Calculations with BEEF-vdW in VASP yield the change in volume per atom, distance to the site's neighbours and density of states near the Fermi level for 7 point defects in crystals that contain titanium. These values make up the table.

```
crystal,crystal structure,defect,change in volume (%),mean distance to neighbours (Å),DOS within 0.4 eV of the Fermi level (states/eV per atom)
Ti3AlC,Pm-3m,"Nb-doped, cell of 40 atoms",0.4,2.15,0.733
TiNb2Mo3,P4/mmm,"Hf-doped, cell of 24 atoms",0.7,2.83,1.156
TiTaAl2,P4/mmm,"Ga-doped, cell of 32 atoms",-0.1,2.85,0.623
TiB2,P6/mmm,12.5% Nb,1.1,2.41,0.181
TiAlCu2,Heusler,"Cd-doped, cell of 32 atoms",1.3,2.71,0.483
Ti3In,P6_3/mmc,"Hf-doped, cell of 24 atoms",1.2,2.99,1.301
Ti,hcp,"Mg-doped, cell of 36 atoms",0.4,2.93,1.304
```

Among these crystals, Mg-doped Ti reaches the highest density of states near the Fermi level. The crystal with the lowest density of states near the Fermi level is TiB2 with 12.5% Nb. As a rule, a higher density of states near the Fermi level goes with a larger distance to the site's neighbours, though the rule need not hold for every pair. The tendency does not hold for Nb-doped Ti3AlC and Cd-doped TiAlCu2. Although the density of states near the Fermi level is higher for Nb-doped Ti3AlC, at 0.733 states/eV per atom compared with 0.483 states/eV per atom, its distance to the site's neighbours of 2.15 Å is smaller than the 2.71 Å of Cd-doped TiAlCu2. Of the crystals in the table, 3 contain aluminium. Their density of states near the Fermi level averages 0.613 states/eV per atom, against 0.985 states/eV per atom for the others.